**Sulfur-doped crystals and their calculated distance to the site's neighbours, density of states near the Fermi level and substitution energy**

We used the unnamed code with PBEsol to calculate the distance to the site's neighbours, density of states near the Fermi level and substitution energy of 6 sulfur-doped crystals, and the table summarizes what came out.

| crystal | crystal structure | defect | mean distance to neighbours (Å) | DOS within 0.4 eV of the Fermi level (states/eV per atom) | substitution energy (eV) |
|---|---|---|---|---|---|
| Ba2CuO3 | Immm | S-doped, cell of 30 atoms | 2.244 | 0.13 | 2.258 |
| CaCuO2 | P4/mmm | S-doped, cell of 32 atoms | 2.079 | 0.22 | 3.007 |
| W2N3 | – | S-doped, sheet, cell of 35 atoms | 2.407 | 0.34 | -1.656 |
| InP | rock salt | S-doped, cell of 32 atoms | 2.761 | 0.47 | -1.410 |
| Ta2CN | Cmc2_1 | S-doped, cell of 32 atoms | 2.365 | 0.48 | 1.145 |
| RuO2 | P4_2/mnm | S-doped, cell of 24 atoms | 2.133 | 0.63 | 2.404 |

S-doped CaCuO2 stands out with the highest substitution energy, 3.007 eV, whereas the lowest value, -1.656 eV, is found for S-doped W2N3. There is a general tendency for the distance to the site's neighbours to be smaller where the substitution energy is higher. S-doped InP and S-doped W2N3 go against this tendency: with a substitution energy of -1.410 eV, S-doped InP exceeds S-doped W2N3 (-1.656 eV) in this respect, yet its distance to the site's neighbours, 2.761 Å, is larger than that of S-doped W2N3, 2.407 Å. The defects are neutral, and their energies are for atoms exchanged with the pure elements.